**Sheets that contain chlorine compared by electron affinity, band gap and mean nearest-neighbour distance**

VASP calculations at the PBE+D3(BJ) level gave the electron affinity, band gap and mean nearest-neighbour distance of the 11 sheets that contain chlorine listed here.

\begin{tabular}{lrrrr}
\hline
crystal & form & electron affinity (eV) & band gap (eV) & mean nearest-neighbour distance (Å) \\
\hline
ScCl3 & 3 layers & 4.3 & 3.76 & 2.49 \\
AlCl3 & 2 layers & 2.5 & 5.35 & 2.33 \\
CdCl2 & parallel, Cl over Cd & 4.2 & 3.75 & 2.66 \\
Re3Se4Cl & 2 layers & 5.2 & 1.08 & 2.48 \\
MgCl2 & turned 180°, Cl over Cl & 2.3 & 5.95 & 2.50 \\
TiNiCl6 & single layer & 5.6 & 1.35 & 2.36 \\
InClO & single layer & 5.0 & 2.63 & 2.29 \\
ZrNCl & single layer & 4.7 & 1.92 & 2.34 \\
ZnCd2Cl6 & 2 layers & 4.0 & 3.84 & 2.55 \\
ZrHf3N4Cl4 & single layer & 4.4 & 2.24 & 2.32 \\
Bi2BrClO2 & 2 layers & 4.8 & 2.41 & 2.59 \\
\hline
\end{tabular}

The largest band gap belongs to MgCl2, the smallest to Re3Se4Cl. Crystals with a larger band gap mostly have a smaller electron affinity. Compare InClO and ZrNCl: the band gap is 2.63 eV against 1.92 eV, the electron affinity 5.0 eV against 4.7 eV, so InClO combines a larger band gap with an electron affinity that is larger.